Calculated values of elastic constant C13, volume per atom, elastic constant C33 and elastic constant C12: crystals of space group R3m that contain selenium

For each of the 12 crystals of space group R3m that contain selenium below, the elastic constant C13, volume per atom, elastic constant C33 and elastic constant C12 were calculated with SevenNet-0, using SevenNet.

\begin{tabular}{lrrrr}
\hline
crystal & C13 (GPa) & volume per atom (Å³) & C33 (GPa) & C12 (GPa) \\
\hline
AlAuSe2 & 15.2 & 26.737 & 19.9 & 72 \\
InAuTeSe & 12.6 & 31.419 & 28.8 & 28 \\
HgPbTeSe & 24.9 & 38.725 & 43.9 & 26 \\
LiAlSe2 & 14.1 & 23.645 & 46.5 & 32 \\
AlAuTeSe & 27.4 & 28.431 & 48.8 & 58 \\
GaAuTeSe & 29.8 & 28.729 & 54.5 & 49 \\
Mg2Hg3SeS4 & 31.9 & 26.241 & 74.6 & 43 \\
Mg4TeSeS2 & 28.1 & 26.694 & 82.0 & 33 \\
Mg2SeS & 31.8 & 25.022 & 89.6 & 36 \\
MgZnSe2 & 31.9 & 25.275 & 93.3 & 37 \\
Zn2Cd2SeS3 & 38.7 & 23.998 & 100.3 & 44 \\
Mg4Zn4Se3S5 & 36.1 & 22.967 & 101.8 & 44 \\
\hline
\end{tabular}

There is a broad tendency for the elastic constant C33 to fall as the volume per atom rises, with some exceptions. The tendency does not hold for Mg4TeSeS2 and LiAlSe2. Although Mg4TeSeS2 has a larger volume per atom (26.694 Å³, against 23.645 Å³ for LiAlSe2), its elastic constant C33 of 82.0 GPa is higher than the 46.5 GPa of LiAlSe2.